Calculated density of states near the Fermi level and work function of sheets that contain tellurium

The following table holds the density of states near the Fermi level and work function of 15 sheets that contain tellurium. The values come from calculations in SIESTA with LDA. Structural relaxation was done in advance, with PBE+D3(BJ).

| crystal | form | DOS within 0.2 eV of the Fermi level (states/eV per atom) | work function (eV) |
|---|---|---|---|
| HfVTe4 | 2 layers | 0.569 | 5.03 |
| NbSbTe4 | 2 layers | 0.535 | 4.68 |
| HfTaTe2S2 | 2 layers | 0.510 | 4.91 |
| SiTe2 | parallel, Te over Si | 0.459 | 4.96 |
| In2Te3 | single layer | 0.411 | 5.45 |
| TaGaTe4 | single layer | 0.398 | 5.05 |
| Ge2P2Te | single layer | 0.386 | 4.97 |
| MoTeSe | 5 layers | 0.369 | 4.94 |
| ZrTe2 | 4 layers | 0.331 | 5.10 |
| HfTe2 | 4 layers | 0.288 | 5.00 |
| WMoTe4 | 4 layers | 0.267 | 4.62 |
| HfTeS | 3 layers | 0.230 | 5.05 |
| ZrHfTe2S2 | 2 layers | 0.207 | 4.99 |
| WTe2 | 2 layers | 0.202 | 4.64 |
| ZrHf2TeS5 | single layer | 0.122 | 5.28 |

No consistent trend connects the density of states near the Fermi level with the work function here. In2Te3 shows the largest work function in the table, 5.45 eV. The smallest work function, 4.62 eV, belongs to WMoTe4.